## Worked example: lattice parameter c and volume per atom of crystals of space group Pmmm

The table below lists the calculated lattice parameter c and volume per atom of 6 crystals of space group Pmmm, obtained with PBEsol+D3(BJ) in SIESTA 5.4.2.

| crystal | c (Å) | volume per atom (Å³) |
|---|---|---|
| NaCdHBr2 | 7.7242 | 21.1 |
| GeSnO4 | 6.5626 | 11.0 |
| NaZnHBr2 | 7.3101 | 18.8 |
| NaMgHBr2 | 7.4082 | 20.2 |
| SnSiO4 | 6.4676 | 10.2 |
| SiGeSn2O8 | 6.5329 | 10.6 |

Ranked by volume per atom, the crystals fall into precisely the sequence they have when ranked by lattice parameter c.